The table collects the calculated electron affinity, surface energy, band gap and ionisation energy of 7 films that contain oxygen, obtained with PBE as implemented in Quantum ESPRESSO.

| crystal | crystal structure | film | electron affinity (eV) | surface energy (J/m²) | band gap (eV) | ionisation energy (eV) |
|---|---|---|---|---|---|---|
| ZrO2(010) | P2_1/c | 10.5 Å | 1.65 | 2.2 | 1.976 | 3.63 |
| Y2O3(11-20) | P-3m1 | 3.7 Å | 1.83 | 1.1 | 2.773 | 4.61 |
| Mg3ZnO4(100) | I4/mmm | 4.3 Å | 2.66 | 0.8 | 2.277 | 4.93 |
| ZrGeO4(010) | P2_1/m | 5.6 Å | 3.59 | 0.9 | 3.369 | 6.96 |
| MgZnO2(11-20) | P-6m2 | 8.8 Å | 3.61 | 1.0 | 1.319 | 4.93 |
| BaSn2PbO6(100) | I-42m | 8.8 Å | 4.71 | 0.9 | 1.025 | 5.73 |
| CrO2(001) | P4_2/mnm | 4.4 Å | 5.88 | 1.5 | 0.525 | 6.41 |

The largest band gap in the table is found for ZrGeO4(010) (3.369 eV), and the smallest band gap for CrO2(001) (0.525 eV). Across the table, a larger band gap mostly coincides with a smaller electron affinity. The tendency does not hold for ZrGeO4(010) and ZrO2(010). With a band gap of 3.369 eV, ZrGeO4(010) exceeds ZrO2(010) (1.976 eV), but its electron affinity, 3.59 eV, is larger than that of ZrO2(010), 1.65 eV.